## Results for crystals of four elements: band gaps

This table covers 7 crystals of four elements. Their band gaps come from HSE06 calculations run in VASP 6.6.1. All calculations use structures previously relaxed with PBEsol. No calculation enters the mean atomic mass, which the formula alone fixes.

| crystal | structure | mean atomic mass (u) | band gap (eV) |
|---|---|---|---|
| MgZnSiO4 | Imma | 26 | 5.1 |
| KLaTiO4 | P4/nmm | 41 | 4.0 |
| ZnBe2CdTe4 | Cm | 88 | 2.7 |
| MgZnHgS3 | P3m1 | 64 | 2.0 |
| K4Mg4SbAs3 | I4mm | 50 | 2.0 |
| Zn4Te2SeS | P3m1 | 78 | 1.5 |
| LuCuBiI | P3m1 | 144 | 0.2 |

Crystals with a larger band gap mostly have a lower mean atomic mass. Compare ZnBe2CdTe4 with MgZnHgS3: the band gap is 2.7 eV against 2.0 eV, while the mean atomic mass is 88 u against 64 u, so ZnBe2CdTe4 has the higher mean atomic mass despite the larger band gap.